# Crystals of space group Amm2, calculated Debye temperature and volume per atom

For 11 crystals of space group Amm2, the Debye temperature and volume per atom were calculated at the SevenNet-0 level in SevenNet. The results are tabulated below.

```
crystal       elastic Debye temperature (K)  volume per atom (Å³)
Zr3HfS8                              249.00                20.697
MnFe3CoNiPt2                         274.24                12.537
Co5Pd3                               299.35                12.872
Zr2VRu3Si3                           336.20                15.342
NbW4MoSi8Ge4                         343.85                14.526
BaSrHfTiO6                           462.88                13.873
Ta2VN3                               500.83                10.417
Ta2NbN3                              521.79                11.007
Ti2Ta2NbVC6                          579.50                10.612
TiTaNbN3                             594.48                10.722
ZrHfTi6N8                            655.83                10.282
```

A higher Debye temperature mostly went together with a smaller volume per atom. NbW4MoSi8Ge4 and MnFe3CoNiPt2 went against this trend. NbW4MoSi8Ge4 had the higher Debye temperature of the two (343.85 K against 274.24 K), yet its volume per atom was larger: 14.526 Å³ against 12.537 Å³. ZrHfTi6N8 came out with the highest Debye temperature, 655.83 K. At the other end, Zr3HfS8 gave 249.00 K. A mean Debye temperature of 573.17 K was found for the 4 crystals that contain titanium, compared with 360.75 K for the remainder.